## Transverse speed of sound and maximum zone-centre phonon frequency without LO shift of crystals of space group P2/m

Listed below are 12 crystals of space group P2/m with their transverse speed of sound and maximum zone-centre phonon frequency without LO shift, as calculated with EAM in LAMMPS.

<table>
<tr><th>crystal</th><th>transverse speed of sound (km/s)</th><th>max. phonon at Γ, no LO shift (cm⁻¹)</th></tr>
<tr><td>FeNi2</td><td>3.866</td><td>466.2</td></tr>
<tr><td>NiMo3</td><td>3.090</td><td>273.6</td></tr>
<tr><td>FeCo2Ni</td><td>2.604</td><td>313.4</td></tr>
<tr><td>Fe2Ni8PdPt</td><td>2.470</td><td>299.6</td></tr>
<tr><td>FeCo2Pd</td><td>2.380</td><td>282.2</td></tr>
<tr><td>Fe4Ni5Pt</td><td>2.322</td><td>302.4</td></tr>
<tr><td>CoAg</td><td>2.259</td><td>246.0</td></tr>
<tr><td>Ta7W</td><td>2.106</td><td>177.3</td></tr>
<tr><td>FeCo2Pt</td><td>1.940</td><td>278.6</td></tr>
<tr><td>CoNiPt</td><td>1.932</td><td>279.2</td></tr>
<tr><td>Co2CuAg3</td><td>1.596</td><td>229.3</td></tr>
<tr><td>NiCu2Ag</td><td>1.575</td><td>251.7</td></tr>
</table>

FeNi2 showed the highest transverse speed of sound in the table (3.866 km/s), while the lowest transverse speed of sound, 1.575 km/s, was found for NiCu2Ag. A higher transverse speed of sound mostly went together with a higher maximum zone-centre phonon frequency without LO shift. The tendency did not hold for NiMo3 and Fe4Ni5Pt. With a higher transverse speed of sound (3.090 km/s against 2.322 km/s), NiMo3 nevertheless had the lower maximum zone-centre phonon frequency without LO shift of the two (273.6 cm⁻¹ against 302.4 cm⁻¹). For the 3 crystals that contain silver, the mean transverse speed of sound came to 1.810 km/s. The remaining crystals averaged 2.523 km/s.